Calculated maximum gap near the Fermi level and maximum atomic spin moment of point defects in crystals that contain silicon

The table lists the maximum gap near the Fermi level and maximum atomic spin moment of 10 point defects in crystals that contain silicon, which we calculate with PBEsol+D3 in SIESTA. The calculations start from structures relaxed with PBEsol.

```
crystal    crystal structure                                      defect  max. gap near the Fermi level (eV)  max. spin moment of an atom (μB)
SiCO4                   P2_1                  Ga-doped, cell of 24 atoms                                5.19                             0.267
Ba2SiO4                 Pnma                  La-doped, cell of 28 atoms                                4.29                             0.544
ZnSiO3                   R32                Zn vacancy, cell of 39 atoms                                3.35                             0.227
Mg2SiGeN4               P2_1                   B-doped, cell of 32 atoms                                3.15                             0.208
Si2SnO6                 C2/c                Sn vacancy, cell of 35 atoms                                2.93                             0.977
Si5GeN8                  I-4  Si vacancy (site 2 of 2), cell of 27 atoms                                2.56                             0.524
Si3N4                 P6_3/m   close pair of C dopants, cell of 28 atoms                                2.38                             0.707
Si3Ge3N8                  Cc                   O-doped, cell of 28 atoms                                1.72                             0.422
SiGe5N8                   Pm                   C-doped, cell of 28 atoms                                1.46                             0.733
MgSiP2                 I-42d                 P vacancy, cell of 31 atoms                                0.42                             0.175
```

Across the table, the maximum gap near the Fermi level does not follow the maximum atomic spin moment in any clear way. Of all crystals listed, the Sn vacancy in Si2SnO6 shows the largest maximum atomic spin moment, at 0.977 μB, while the P vacancy in MgSiP2 shows the smallest, at 0.175 μB.